## Crystals that contain iodine: effective hole mass, minimum direct gap and formation energy

The table below lists effective hole mass, minimum direct gap and formation energy for 7 crystals that contain iodine, calculated with PBE+D3(BJ) in ABINIT. Mean atomic mass comes from the formula alone, not from the calculations.

| crystal | structure | hole mass (mₑ) | minimum direct gap (eV) | mean atomic mass (u) | formation energy (eV/atom) |
|---|---|---|---|---|---|
| HgIBr | P-4m2 | 0.512 | 0.87 | 136 | −0.598 |
| InAgI4 | P2/m | 0.830 | 0.84 | 122 | −0.682 |
| Zn2PI | P3m1 | 0.248 | 0.84 | 72 | −0.348 |
| ZnPbI4 | P3m1 | 0.797 | 2.03 | 130 | −0.832 |
| Mg2PI | P3m1 | 0.470 | 1.24 | 52 | −0.690 |
| MgI2 | CdI2 type | 0.680 | 3.75 | 93 | −1.387 |
| CdPbI4 | P3m1 | 1.005 | 2.23 | 138 | −0.909 |

Mean atomic mass tends to follow effective hole mass: the entries with a larger effective hole mass mostly show a higher mean atomic mass. Compare InAgI4 with HgIBr: effective hole mass 0.830 mₑ against 0.512 mₑ, so InAgI4 has the larger effective hole mass. Its mean atomic mass, 122 u, is still lower than the 136 u of HgIBr. Effective hole mass ranges from 0.248 mₑ for Zn2PI to 1.005 mₑ for CdPbI4.